### Films that contain gallium: band gap and mean nearest-neighbour distance

This table gives band gap and mean nearest-neighbour distance for 17 films that contain gallium. They were computed in VASP at the PBEsol level.

\begin{tabular}{lrrrr}
\hline
crystal & crystal structure & film & band gap (eV) & mean nearest-neighbour distance (Å) \\
\hline
GaInN2(010) & Cm & 5.0 Å & 0.6 & 1.9353 \\
MgGaInO4(11-20) & R3m & 8.4 Å & 1.8 & 1.9567 \\
AlGa2InSb4(11-20) & P3m1 & 6.6 Å & 0.5 & 2.6669 \\
Ga3In2As3P2(010) & Imm2 & 6.1 Å & 0.0 & 2.4571 \\
Ga3AsP2(11-20) & P3m1 & 3.9 Å & 1.7 & 2.3090 \\
Ta3Ga2(100) & P4/mbm & 3.4 Å & 0.0 & 2.6858 \\
Al2GaN3(11-20) & P3m1 & 6.2 Å & 2.2 & 1.8358 \\
LiGaAgPTe(110) & – & 10 Å, Ag at the surface & 0.0 & 2.5217 \\
CaGaN(100) & P4/nmm & 5.3 Å & 0.0 & 1.9885 \\
NaLiGaPTe(110) & – & 10 Å, Na at the surface & 0.0 & 2.5240 \\
Ga2AsN(11-20) & P3m1 & 7.1 Å & 0.6 & 2.0309 \\
AlGaSbP(11-20) & R3m & 6.1 Å & 0.0 & 2.4199 \\
ScNbGa2Sb2(010) & Amm2 & 7.9 Å & 0.0 & 2.7719 \\
Al2GaIn2As5(010) & Cm & 8.3 Å & 1.0 & 2.4792 \\
Sc3Ga2N5(110) & I4/mmm & 8.8 Å & 0.7 & 2.1237 \\
Li3Al2Ga2Cu(110) & – & 9 Å, Cu at the surface & 0.0 & 2.6114 \\
Al5Ga2N7(110) & – & 11 Å, Ga at the surface & 2.4 & 1.8714 \\
\hline
\end{tabular}

The mean nearest-neighbour distance is largest for ScNbGa2Sb2(010) (2.7719 Å) and smallest for Al2GaN3(11-20) (1.8358 Å). Where the band gap is larger, the mean nearest-neighbour distance is mostly smaller. Al2GaIn2As5(010) departs from this pattern relative to CaGaN(100). Its band gap is larger, 1.0 eV against 0.0 eV, while its mean nearest-neighbour distance is larger, 2.4792 Å against 1.9885 Å.